Formation energy, minimum optical phonon frequency and maximum zone-centre phonon frequency without LO shift across crystals of space group Cm that contain sulfur

The following table gives formation energy, minimum optical phonon frequency and maximum zone-centre phonon frequency without LO shift for 7 crystals of space group Cm that contain sulfur. The values were obtained from PBEsol calculations performed with VASP 6.6.1.

| crystal | formation energy (eV/atom) | min. optical phonon at Γ (cm⁻¹) | max. phonon at Γ, no LO shift (cm⁻¹) |
|---|---|---|---|
| Mg2ZnCdS4 | -1.06 | 55 | 358.9 |
| MgZnCd2S4 | -0.85 | 48 | 348.6 |
| CaCu2SnSe3S | -0.65 | 33 | 322.5 |
| Ge2TeS | -0.16 | 62 | 208.9 |
| In2Se2S | -0.49 | 24 | 287.0 |
| Zn5SeS4 | -0.78 | 67 | 332.8 |
| Na2CdSnSe3S | -0.69 | 39 | 319.6 |

Formation energy and maximum zone-centre phonon frequency without LO shift broadly run against each other in this set, with a higher formation energy usually matched by a lower maximum zone-centre phonon frequency without LO shift. CaCu2SnSe3S and Na2CdSnSe3S run against this tendency. The formation energy of CaCu2SnSe3S is higher (-0.65 eV/atom against -0.69 eV/atom), yet its maximum zone-centre phonon frequency without LO shift is higher (322.5 cm⁻¹ against 319.6 cm⁻¹). Among the crystals listed, Ge2TeS has the highest formation energy (-0.16 eV/atom) and Mg2ZnCdS4 the lowest (-1.06 eV/atom).